# Computed shear modulus, elastic constant C13 and elastic constant C33 for crystals of four elements

We calculated the shear modulus, elastic constant C13 and elastic constant C33 of 12 crystals of four elements with PBE+D3(BJ), using VASP, and collect the results here.

```
crystal     structure  shear modulus (GPa)  C13 (GPa)  C33 (GPa)
CaMgHN         I4_1md                58.95      32.44        103
WMoS2O2         P-6m2                47.92      13.82         62
W2Mo2SeS7        P3m1                47.23      11.22         67
WMoTe2S2        P-6m2                41.40      13.10         69
YBiS2O         P4/nmm                32.07      36.10         94
ZrHf2Se5S        P3m1                27.22       9.21         47
BiAsTeSe2         R3m                27.09      27.77         51
BiPTe2S           R3m                24.99      27.46         49
GaInTeSe        P-3m1                15.72      12.20         41
LuTlPI            R3m                15.05      11.09         30
GaIn3TeSe3       P3m1                14.26      12.31         38
ZnCdAsI          P3m1                11.94       9.12         45
```

The shear modulus is highest for CaMgHN, with 58.95 GPa, and lowest for ZnCdAsI, with 11.94 GPa. If you sort the crystals by shear modulus, the elastic constant C33 mostly increases along with it, though a few crystals break the pattern. The trend does not hold for WMoS2O2 and YBiS2O. With 47.92 GPa against 32.07 GPa, WMoS2O2 has the higher shear modulus, and still its elastic constant C33, at 62 GPa, is lower than that of YBiS2O, at 94 GPa. The mean shear modulus is 45.52 GPa for the 3 crystals that contain molybdenum and 25.25 GPa for all others.